Results for copper-doped crystals: distance to the site's neighbours and substitution energy

Listed below are 16 copper-doped crystals together with their distance to the site's neighbours and substitution energy. These values were obtained from r2SCAN calculations in the unnamed code.

```
crystal    crystal structure                      defect  mean distance to neighbours (Å)  substitution energy (eV)
Mg3ZnO4                 P2/m  Cu-doped, cell of 32 atoms                            2.126                     2.025
AlCo               CsCl type  Cu-doped, cell of 32 atoms                            2.479                     1.032
RuSi                   P2_13  Cu-doped, cell of 64 atoms                            2.672                     1.260
CrB                     Cmcm  Cu-doped, cell of 24 atoms                            2.199                     1.786
Cd6Se5S                   R3  Cu-doped, cell of 24 atoms                            2.408                     1.816
SrTiO3                I4/mcm  Cu-doped, cell of 40 atoms                            1.945                    10.107
MnPd               CsCl type  Cu-doped, cell of 32 atoms                            2.653                     0.533
MgRh2O4               spinel  Cu-doped, cell of 56 atoms                            2.031                     4.528
MgGeP2                 I-42d  Cu-doped, cell of 40 atoms                            2.331                     1.839
Nb3Au2                I4/mmm  Cu-doped, cell of 25 atoms                            2.990                     0.516
CoSi                   P2_13  Cu-doped, cell of 32 atoms                            2.544                     1.610
CdAg2SiS4             Pmn2_1  Cu-doped, cell of 32 atoms                            2.322                     1.516
SiC                     P3m1  Cu-doped, cell of 70 atoms                            2.006                     5.244
GaAs             zinc blende  Cu-doped, cell of 32 atoms                            2.363                     1.960
AlPt3                 P4/mbm  Cu-doped, cell of 32 atoms                            2.785                     0.192
GeO2                    Pbcn  Cu-doped, cell of 24 atoms                            1.933                     5.415
```

The data indicate that substitution energy and distance to the site's neighbours tend to move in opposite directions. A higher substitution energy is mostly accompanied by a smaller distance to the site's neighbours. One exception is Cu-doped Cd6Se5S, compared with Cu-doped CdAg2SiS4. Although the substitution energy of Cu-doped Cd6Se5S is higher (1.816 eV against 1.516 eV), its distance to the site's neighbours (2.408 Å) is larger than that of Cu-doped CdAg2SiS4 (2.322 Å). The 4 crystals that contain oxygen have a mean distance to the site's neighbours of 2.009 Å, compared with 2.479 Å for the remaining crystals. The defects are neutral, and their energies refer to atoms exchanged with the pure elements.